Crystals of space group I4/mmm: computed Young's modulus, maximum atomic spin moment and elastic constant C13

This table holds 6 crystals of space group I4/mmm. Its columns give the Young's modulus, maximum atomic spin moment and elastic constant C13. All values came from PBEsol calculations in the unnamed code.

| crystal | Young's modulus (GPa) | max. spin moment of an atom (μB) | C13 (GPa) |
|---|---|---|---|
| MnFe2Pt5 | 258 | 3.6 | 182 |
| FeNi2 | 262 | 2.5 | 176 |
| ThCo2Si2 | 214 | 0.5 | 135 |
| Al3Fe2 | 261 | 0.1 | 115 |
| Ba2Fe2H2Se2O | 81 | 3.2 | 39 |
| SrVBi2 | 60 | 2.5 | 29 |

The Young's modulus was highest for FeNi2 (262 GPa) and lowest for SrVBi2 (60 GPa). Elastic constant C13 and Young's modulus tended to rise together. A higher elastic constant C13 usually came with a higher Young's modulus. The tendency failed for MnFe2Pt5 and FeNi2. MnFe2Pt5 had a higher elastic constant C13 (182 GPa against 176 GPa). But its Young's modulus of 258 GPa was lower than the 262 GPa of FeNi2.